This table collects the substitution energy, change in volume per atom and distance to the site's neighbours of 7 gold-doped crystals. The values come from rev-vdW-DF2 calculations carried out in VASP.

| crystal | crystal structure | defect | substitution energy (eV) | change in volume (%) | mean distance to neighbours (Å) |
|---|---|---|---|---|---|
| MgZnCl4 | P-4m2 | Au-doped, cell of 24 atoms | 5.70 | −0.38 | 2.53 |
| ZrSe2 | CdI2 type | Au-doped, cell of 27 atoms | 5.32 | −0.86 | 2.71 |
| SnCl2 | Pnma | Au-doped, cell of 24 atoms | 3.23 | 0.24 | 2.91 |
| SiSn2S4 | P2_1/c | Au-doped, cell of 28 atoms | 2.36 | 0.04 | 2.48 |
| PtSe2 | CdI2 type | Au-doped, cell of 27 atoms | 1.29 | −0.31 | 2.64 |
| PdPtSe4 | P2_1/c | Au-doped, cell of 24 atoms | 1.06 | 0.69 | 2.60 |
| GeSb2Te4 | R3m | Au-doped, cell of 28 atoms | 0.49 | −1.94 | 2.81 |

The distance to the site's neighbours and the substitution energy show no evident connection here. Of all entries, Au-doped MgZnCl4 has the highest substitution energy, at 5.70 eV. Au-doped GeSb2Te4 has the lowest, at 0.49 eV. All defects are taken as neutral, and their energies are for atoms exchanged with the pure elements.